Films that contain indium and their computed ionisation energy, band gap and electron affinity

Calculations with PBEsol+D3(BJ) in Quantum ESPRESSO supply the ionisation energy, band gap and electron affinity of 7 films that contain indium, and the table collects the results. The structures used here were not relaxed with the same method but had been relaxed beforehand with PBEsol.

| crystal | crystal structure | film | ionisation energy (eV) | band gap (eV) | electron affinity (eV) |
|---|---|---|---|---|---|
| InSb(110) | – | 9 Å, Sb at the surface | 4.546 | 0.688 | 3.857 |
| In2SbAs(110) | – | 9 Å, As at the surface | 4.721 | 0.626 | 4.095 |
| Ga3In3SbAs5(100) | – | 12 Å, Sb at the surface | 4.881 | 0.914 | 3.967 |
| GaInAs2(100) | – | 12 Å, As at the surface | 4.997 | 0.889 | 4.108 |
| Ga2InN3(100) | Cmc2_1 | 9.9 Å | 6.122 | 1.239 | 4.883 |
| InHO2(100) | Pmn2_1 | 9.9 Å | 6.550 | 1.675 | 4.874 |
| In2O3(0001) | R-3c | 7.3 Å | 6.728 | 1.613 | 5.115 |

- The two ends of the table in ionisation energy are In2O3(0001), with 6.728 eV, and InSb(110), with 4.546 eV, the former having the highest ionisation energy and the latter the lowest ionisation energy.
- A general trend links the two properties, in that a larger electron affinity usually comes with a higher ionisation energy.
- Compare In2SbAs(110) with Ga3In3SbAs5(100): In2SbAs(110) has the larger electron affinity, 4.095 eV against 3.967 eV, while its ionisation energy of 4.721 eV is lower than the 4.881 eV of Ga3In3SbAs5(100).